# Values of maximum shift of a host atom and density of states near the Fermi level across point defects in crystals that contain niobium

For 11 point defects in crystals that contain niobium, the maximum shift of a host atom and density of states near the Fermi level were calculated with r2SCAN using VASP 6.6.1 and are given below.

```
crystal    crystal structure                                                       defect  max. shift of a host atom (Å)  DOS within 0.4 eV of the Fermi level (states/eV per atom)
NbMo2              CdI2 type                                 Nb vacancy, cell of 26 atoms                          0.106                                                       0.64
Nb3Sb                  Pm-3n                                 Nb vacancy, cell of 31 atoms                          0.049                                                       0.63
Ti4Nb3Al9             P4/mmm  Ti-on-Al antisite (next to 8 Al and 4 Ti), cell of 32 atoms                          0.104                                                       0.59
Nb2W2Mo               I4/mmm                           W-on-Mo antisite, cell of 25 atoms                          0.006                                                       0.51
HfNbAlC                P-3m1                                 Al vacancy, cell of 31 atoms                          0.090                                                       0.41
NbO                    Pm-3m                                 Nb vacancy, cell of 23 atoms                          0.074                                                       0.33
TaNb2CN2                P3m1                                 Ta vacancy, cell of 23 atoms                          0.135                                                       0.31
HfNbCN                   R3m                             O interstitial, cell of 29 atoms                          0.312                                                       0.29
NbAl3                 I4/mmm                          Al-on-Nb antisite, cell of 36 atoms                          0.025                                                       0.24
TaNb2Al9                Immm                                 Nb vacancy, cell of 35 atoms                          0.120                                                       0.20
Nb2VN3                   R32                           Nb-on-V antisite, cell of 24 atoms                          0.031                                                       0.15
```

Across these crystals, the maximum shift of a host atom does not follow the density of states near the Fermi level in any evident way. For the 3 crystals that contain carbon, the maximum shift of a host atom averages 0.179 Å, compared with 0.064 Å for the rest. The maximum shift of a host atom spans from 0.006 Å for the W-on-Mo antisite in Nb2W2Mo to 0.312 Å for the O interstitial in HfNbCN.